Covered here: 19 crystals of four elements, each with its maximum zone-centre phonon frequency without LO shift and transverse speed of sound as calculated by PBEsol in Quantum ESPRESSO. Calculations of this kind do not show whether all of these crystals can be made. Some exist only on paper.

```
crystal     structure  max. phonon at Γ, no LO shift (cm⁻¹)  transverse speed of sound (km/s)
NbAu3Te3Se        R3m                                 267.5                              1.47
MgCd3Se2S2       Cmm2                                 325.2                              1.86
AlGaBiAs         P3m1                                 341.6                              2.08
GaIn3As3N        Pmm2                                 390.7                              2.20
AlAgAs2P2          C2                                 395.4                              2.43
Al2GaAs2P       I-4m2                                 414.0                              3.34
ZnAlPS            R3m                                 454.2                              3.53
Na2GaCoO4        C2/m                                 568.7                              4.16
ZrHf2C2N         I4mm                                 616.6                              4.23
Hf2NbC2N         I4mm                                 624.8                              4.12
BaTaNO2          P4mm                                 676.9                              3.32
Ba2ZrSnO6      P4/mmm                                 708.3                              3.80
Al3B2As3P2        R3m                                 734.7                              3.86
CaTaNO2          P4mm                                 773.9                              2.95
TiSiPb2O6       Fm-3m                                 774.0                              3.54
Mg4SiSnO8       F-43m                                 781.0                              4.36
HfSi4GeN8       F-43m                                1030.2                              4.84
MgZrB2O6          R-3                                1220.6                              4.42
CaZnC2O6          R-3                                1413.8                              3.38
```

Among all entries, CaZnC2O6 shows the highest maximum zone-centre phonon frequency without LO shift (1413.8 cm⁻¹) and NbAu3Te3Se the lowest (267.5 cm⁻¹). In general, a higher transverse speed of sound goes with a higher maximum zone-centre phonon frequency without LO shift in this table. For ZrHf2C2N (transverse speed of sound 4.23 km/s, maximum zone-centre phonon frequency without LO shift 616.6 cm⁻¹) and CaZnC2O6 (transverse speed of sound 3.38 km/s, maximum zone-centre phonon frequency without LO shift 1413.8 cm⁻¹), the tendency fails: the higher transverse speed of sound belongs to ZrHf2C2N, yet its maximum zone-centre phonon frequency without LO shift is lower. Crystals that contain oxygen, 8 in all, reach a mean maximum zone-centre phonon frequency without LO shift of 864.6 cm⁻¹. The remaining ones come to 508.6 cm⁻¹. Similar transverse speed of sound need not mean similar maximum zone-centre phonon frequency without LO shift: BaTaNO2 (3.32 km/s, 676.9 cm⁻¹) and CaZnC2O6 (3.38 km/s, 1413.8 cm⁻¹) show this.